Results for band gap and electron affinity of sheets that contain selenium

For 9 sheets that contain selenium, the band gap and electron affinity were calculated with r2SCAN+D3(BJ)-ATM in the unnamed code, and the results are collected in the following table.

| crystal | form | band gap (eV) | electron affinity (eV) |
|---|---|---|---|
| WMoSe4 | 2 layers | 1.400 | 3.88 |
| Y2Te2Se | turned 180°, Te over Y | 1.273 | 4.89 |
| SnSe2 | single layer | 1.122 | 5.21 |
| ZrHf2Se6 | 4 layers | 0.803 | 5.10 |
| HfTeSe | single layer | 0.249 | 4.72 |
| GaSe | 2 layers | 2.064 | 3.65 |
| MoSeS | 2 layers | 1.331 | 4.14 |
| InSe | 3 layers | 1.286 | 4.50 |
| W2SeS3 | 2 layers | 1.564 | 4.13 |

The values of the band gap extend from 0.249 eV, obtained for HfTeSe, up to 2.064 eV, obtained for GaSe. The band gap tends to be smaller where the electron affinity is larger. The tendency does not hold for SnSe2 and HfTeSe. Here SnSe2 has the larger electron affinity (5.21 eV, against 4.72 eV for HfTeSe), but its band gap, 1.122 eV, is larger than the 0.249 eV found for HfTeSe.